This table gives band gaps for 10 crystals that contain germanium. The values are not measured. They were calculated with rSCAN, using GPAW. The crystal structures were relaxed beforehand with a different method, rev-vdW-DF2. Only the mean atomic mass does not come from the calculations. It is computed from the formula.

```
crystal             mean atomic mass (u)  band gap (eV)
Au2Ge2Te5 (P-3m1)                    131           0.00
GeBi3SbSe7 (P3m1)                    115           0.37
ZnGe2SnTe5 (P3m1)                    107           0.00
ScGe2SbTe5 (P3m1)                    106           0.35
GeTe (Pnma)                          100           0.29
V2Ge2Te5 (P-3m1)                      98           0.00
GeSnSe2 (Pmc2_1)                      87           0.85
GePbP2 (R3m)                          85           0.33
Si3Ge2Sn2C3 (P3m1)                    50           0.00
Si4Ge2SnC3 (P3m1)                     41           0.00
```

The mean atomic mass does not follow the band gap in any clear way for these crystals.